The table below contains 13 crystals that contain tin, together with their minimum optical phonon frequency and volume per atom as calculated in UPET 0.3.1 with PET-MAD-S 1.6.

```
crystal,min. optical phonon at Γ (cm⁻¹),volume per atom (Å³)
TiSn3O8 (Immm),102,11.7
BaSnN3 (cubic perovskite),127,15.2
Ag2AuSn (F-43m),63,19.0
Zr4Ge3Sn (P3m1),44,22.2
Ca3SnO (Pm-3m),123,22.4
Si3Ge4Sn (P-4m2),61,23.1
PdSnCl6 (R-3),100,23.5
CdSn4Se5 (I4/m),-44,26.6
Sn6TeSe2S3 (P4/mmm),-122,27.1
Sn2Pb3Te4Se (Cm),16,33.3
ZnSnBi2 (R3m),30,34.6
GeSn3Pb2 (Imm2),24,35.4
K2SnPbI6 (P4/mmm),-52,48.9
```

Crystals with a higher minimum optical phonon frequency tend to have a smaller volume per atom. The tendency does not hold for every pair. For PdSnCl6, the minimum optical phonon frequency is higher than for Zr4Ge3Sn (100 cm⁻¹ and 44 cm⁻¹), but the volume per atom is larger (23.5 Å³ and 22.2 Å³). The 3 crystals that contain selenium have a mean minimum optical phonon frequency of -50 cm⁻¹, while the others have a mean of 62 cm⁻¹.

Negative values in the phonon table are to be read as imaginary frequencies. Where one occurs, the structure in this form is not stable. Not all of the crystals considered here are necessarily accessible, since calculations of this kind do not decide that, and some exist only on paper.